Crystals that contain yttrium: band gap, density, volume per atom and formation energy

For 12 crystals that contain yttrium, the band gap, density, volume per atom and formation energy were calculated with HSE06 in the unnamed plane-wave code and are given in the table.

| crystal | structure | band gap (eV) | density (g/cm³) | volume per atom (Å³) | formation energy (eV/atom) |
|---|---|---|---|---|---|
| Y3Mg2In | P-3m1 | 0.0 | 4.408 | 27.0 | -0.3452 |
| BaYFe2O5 | P4/mmm | 0.0 | 6.027 | 12.8 | -2.4728 |
| Y3CuN | Pm-3m | 0.0 | 5.343 | 21.4 | -0.6911 |
| Y3ZnN | Pm-3m | 0.0 | 5.284 | 21.8 | -0.8993 |
| YScAg2S4 | Cmm2 | 2.0 | 4.821 | 20.6 | -1.4537 |
| YBi3Se2O4 | Amm2 | 2.2 | 8.577 | 18.2 | -1.4939 |
| Y2Cu2SeSO2 | Imma | 2.5 | 5.854 | 15.9 | -2.1925 |
| Y3BiSe2O4 | Amm2 | 2.5 | 6.543 | 17.7 | -2.6775 |
| Y2NiO4 | I4/mmm | 2.7 | 6.003 | 11.9 | -2.8667 |
| YS2 | C2/m | 2.9 | 3.710 | 22.8 | -1.9661 |
| YInO3 | R3c | 4.3 | 6.178 | 13.5 | -2.6391 |
| Y7ScO12 | Pm | 4.4 | 5.669 | 12.6 | -3.5853 |

A tendency is seen for the formation energy to be lower in crystals whose band gap is larger. An exception is YBi3Se2O4: its band gap is larger than that of BaYFe2O5 (2.2 eV against 0.0 eV), yet its formation energy is higher (-1.4939 eV/atom against -2.4728 eV/atom).